Below you find the band gap and ionisation energy for 16 films with (100) faces. The numbers are calculated values. We used PBE0@PBE in GPAW. The geometry of each crystal was relaxed earlier, using PBE.

| crystal | crystal structure | film | band gap (eV) | ionisation energy (eV) |
|---|---|---|---|---|
| HfO2(100) | P4_2/nmc | 5.4 Å | 5.02 | 6.4 |
| BaBrCl(100) | P4/nmm | 9.9 Å | 6.60 | 8.0 |
| SnO2(100) | – | 7 Å, O at the surface | 3.55 | 9.6 |
| KLaPdO3(100) | C2/m | 13.0 Å | 2.82 | 4.6 |
| SiGe5(100) | I-4m2 | 4.0 Å, H-capped | 3.28 | 5.7 |
| YTeF(100) | P4/nmm | 12.2 Å | 2.38 | 5.3 |
| Tl2CdSnTe4(100) | I-42m | 13.0 Å | 1.97 | 6.0 |
| Ga2O3(100) | C2/m | 18.2 Å | 4.41 | 8.8 |
| BaLaGaO4(100) | I4mm | 6.0 Å | 3.24 | 5.4 |
| SiO2(100) | I4_1/amd | 5.3 Å | 6.61 | 8.7 |
| Ga3In2P5(100) | Imm2 | 6.0 Å | 1.90 | 6.1 |
| Al2BN3(100) | Cmc2_1 | 4.5 Å | 3.60 | 5.7 |
| CaCdF4(100) | Pmmn | 3.9 Å | 6.96 | 9.6 |
| ZrO2(100) | P4_2/nmc | 7.2 Å | 6.16 | 7.6 |
| MgZnF4(100) | Cmmm | 13.4 Å | 7.41 | 11.3 |
| YNbO4(100) | P2_1 | 10.4 Å | 5.47 | 8.4 |

In most cases a larger band gap goes with a higher ionisation energy. ZrO2(100) and SnO2(100) break the pattern. ZrO2(100) has the larger band gap, at 6.16 eV against 3.55 eV. Its ionisation energy, 7.6 eV, is lower than the 9.6 eV of SnO2(100). BaLaGaO4(100) against Ga3In2P5(100) breaks the tendency too. The band gap is 3.24 eV for BaLaGaO4(100) and 1.90 eV for Ga3In2P5(100), so BaLaGaO4(100) has the larger band gap. Even so, BaLaGaO4(100) has the lower ionisation energy, with 5.4 eV against 6.1 eV.